**Calculated minimum direct gaps of crystals that contain chlorine**

Below are the minimum direct gaps of 10 crystals that contain chlorine, as calculated using PBE+D3 in ABINIT. Structural relaxation was carried out separately, with PBE, prior to these calculations. The mean atomic mass is not a calculated result: it follows directly from the chemical formula.

| crystal | structure | minimum direct gap (eV) | mean atomic mass (u) |
|---|---|---|---|
| Cs2Sn2Br3Cl3 | P-4m2 | 0.809 | 84.93 |
| Cs2Pb2Br3Cl3 | P-4m2 | 1.976 | 102.63 |
| BaHCl | P4/nmm | 3.469 | 57.93 |
| Cs2Ba2Br3Cl3 | P-4m2 | 4.150 | 88.65 |
| Cs2Sr2Br3Cl3 | P-4m2 | 4.691 | 78.71 |
| CsRbMg2Cl6 | P-6m2 | 4.994 | 47.97 |
| LiCl | CsCl type | 5.194 | 21.20 |
| LiCl | wurtzite | 5.927 | 21.20 |
| LiCl | zinc blende | 5.950 | 21.20 |
| LiCl | rock salt | 6.261 | 21.20 |

Broadly, mean atomic mass and minimum direct gap move in opposite directions: where the mean atomic mass is higher, the minimum direct gap is usually smaller. Compare Cs2Pb2Br3Cl3 with Cs2Sn2Br3Cl3: mean atomic mass 102.63 u against 84.93 u, minimum direct gap 1.976 eV against 0.809 eV. Here the higher mean atomic mass comes with a larger minimum direct gap, contrary to the tendency.